## Calculated mean nearest-neighbour distance and minimum direct gap of crystals of space group P2_1/m

Listed below are the mean nearest-neighbour distance and minimum direct gap of 9 crystals of space group P2_1/m, as calculated in VASP 6.6.1 with PBE+D3(BJ). The mean atomic mass listed in the table is not a result of the calculations but follows directly from the chemical formula.

```
crystal     mean nearest-neighbour distance (Å)  mean atomic mass (u)  minimum direct gap (eV)
Sn2Se3S                                    2.66                 84.40                      0.6
Cu2BiSbTe4                                 2.63                121.03                      0.6
Sb4Se3S3                                   2.60                 82.01                      0.9
W2Se3S                                     2.47                106.11                      1.1
CuAgI2                                     2.69                106.30                      1.1
Mo2TeS3                                    2.45                 69.28                      1.2
MgSn2O3                                    2.09                 51.62                      1.3
SbSI                                       2.72                 93.57                      1.5
NaHS                                       1.76                 18.69                      3.4
```

As a general tendency, rather than a rule, the crystals with a higher mean atomic mass are also those with a larger mean nearest-neighbour distance. Compared with SbSI, Cu2BiSbTe4 has the higher mean atomic mass (121.03 u against 93.57 u) and nevertheless the smaller mean nearest-neighbour distance (2.63 Å against 2.72 Å), contrary to the tendency. Another case of this kind concerns W2Se3S and Sn2Se3S. Of the two, W2Se3S has the higher mean atomic mass, 106.11 u as opposed to 84.40 u, whereas its mean nearest-neighbour distance is smaller: 2.47 Å against 2.66 Å for Sn2Se3S. The mean nearest-neighbour distance ranges from 1.76 Å for NaHS to 2.72 Å for SbSI.